## Formation energy and minimum optical phonon frequency in crystals of three elements

MACE 0.3.16 calculations with MACE-MPA-0 provided the formation energy and minimum optical phonon frequency of the 14 crystals of three elements in the table. The mean atomic mass is not a result of the calculations. It follows from the chemical formula.

```
crystal	mean atomic mass (u)	formation energy (eV/atom)	min. optical phonon at Γ (cm⁻¹)
Sc3TlN (Pm-3m)	70.65	-1.08	107.9
VWN2 (Imm2)	65.70	-0.62	161.5
In3Cu3Sn2 (Pmm2)	96.56	0.16	-43.8
Ru4GeSn (P-6m2)	99.27	0.18	-97.6
CuRu2Sn (Heusler)	96.10	0.09	134.1
Co2RhMo (P4/mmm)	79.18	-0.02	110.1
TiTaN2 (Imm2)	64.21	-1.28	138.3
TiCo8Mo3 (P-4m2)	67.27	-0.03	24.1
Li3BrCl2 (P-6m2)	28.60	-1.77	15.1
ScTaO4 (I4_1/a)	48.32	-3.29	-41.0
GaAlP2 (R3m)	39.66	-0.53	93.9
Mn2AlSb (P2_1)	64.65	-0.04	92.4
Zr5VN6 (C2/m)	49.26	-1.60	83.9
Mn2SbCl (P-6m2)	66.77	-0.07	-57.4
```

For these crystals, the minimum optical phonon frequency and the formation energy appear unrelated. Of the crystals listed, VWN2 has the highest minimum optical phonon frequency (161.5 cm⁻¹) and Ru4GeSn the lowest (-97.6 cm⁻¹). For the 4 crystals that contain nitrogen, the minimum optical phonon frequency averages 122.9 cm⁻¹. The remaining crystals average 23.0 cm⁻¹. Imaginary phonon frequencies are listed in the table as negative numbers. Their presence shows that the structure, as given, is not stable.